Distance to the site's neighbours and change in volume per atom across point defects in crystals that contain barium

This section reports the distance to the site's neighbours and change in volume per atom of 15 point defects in crystals that contain barium. The values were computed at the MACE-MPA-0 level using MACE.

```
crystal	crystal structure	defect	mean distance to neighbours (Å)	change in volume (%)
Ba2TiSnO6	Amm2	N-doped, cell of 30 atoms	1.813	0.54
BaEuTi2O6	P4/mmm	16.7% N	1.944	1.23
Ba2CoH6O6	P2_1/c	Cr-doped, cell of 60 atoms	2.068	0.66
Ba2ZrHfO6	P4/mmm	Sn-doped, cell of 40 atoms	2.108	-0.20
BaZn2O3	Immm	25% In	2.212	6.61
Ba2SnO4	I4/mmm	S-doped, cell of 35 atoms	2.433	4.50
Ba2PbO4	I4/mmm	25% F	2.491	9.87
BaPt5	P6/mmm	3.33% Ag	2.761	0.38
BaO	rock salt	N-doped, cell of 32 atoms	2.779	0.00
Ba5Ta4O15	P-3m1	Cs-doped, cell of 24 atoms	2.945	-0.15
BaSn5	P6/mmm	20% Ge	3.008	-3.81
BaSi2	CdI2 type	16.7% Na	3.208	-2.63
BaSrCl2F2	Imma	S-doped, cell of 24 atoms	3.223	0.05
BaI2	Pnma	6.25% Se	3.243	-0.97
BaMn2As2	I4/mmm	Sr-doped, cell of 25 atoms	3.657	-1.30
```

Where the change in volume per atom is larger, the distance to the site's neighbours is mostly smaller. The tendency does not hold for Ba2PbO4 with 25% F and N-doped Ba2TiSnO6. Of the two, Ba2PbO4 with 25% F has the larger change in volume per atom, at 9.87 % compared with 0.54 %. Its distance to the site's neighbours, however, is larger: 2.491 Å compared with 1.813 Å.

The tendency is broken once more by BaPt5 with 3.33% Ag in comparison with Sn-doped Ba2ZrHfO6. Of the two, BaPt5 with 3.33% Ag shows the larger change in volume per atom, 0.38 % as opposed to −0.20 %. Its distance to the site's neighbours of 2.761 Å is larger than that of Sn-doped Ba2ZrHfO6, which is 2.108 Å. Averaged over the 9 crystals that contain oxygen, the change in volume per atom is 2.56 %. The remaining crystals average −1.38 %. The change in volume per atom ranges from −3.81 % for BaSn5 with 20% Ge to 9.87 % for Ba2PbO4 with 25% F.